Calculations with HSE06 in VASP 6.6.1 supplied the electron affinity and band gap shown for the 9 single layers in this table. Before these calculations, each structure was relaxed with PBEsol.

```
crystal     electron affinity (eV)  band gap (eV)
ZnBiSbTe4                      4.2            0.8
Zr4Se3S5                       5.0            1.4
ZnGeI4                         3.6            2.4
GeSnPb6I16                     3.6            2.8
ZnH2O2                         1.3            3.8
CoF2                           3.4            5.1
ScCl3                          3.6            5.5
GaCl3                          3.4            5.5
ZnCl2                          2.5            6.3
```

Crystals with a larger electron affinity tend to have a smaller band gap, though the trend is not strict. Not every pair follows it, however. For ScCl3 the electron affinity is 3.6 eV and for ZnH2O2 it is 1.3 eV, so ScCl3 has the larger electron affinity, but its band gap of 5.5 eV is larger than the 3.8 eV found for ZnH2O2. A mean band gap of 5.8 eV is found for the 3 crystals that contain chlorine, compared with 2.7 eV for all other entries. Of the crystals in the table, ZnCl2 has the largest band gap, at 6.3 eV, and ZnBiSbTe4 has the smallest, at 0.8 eV.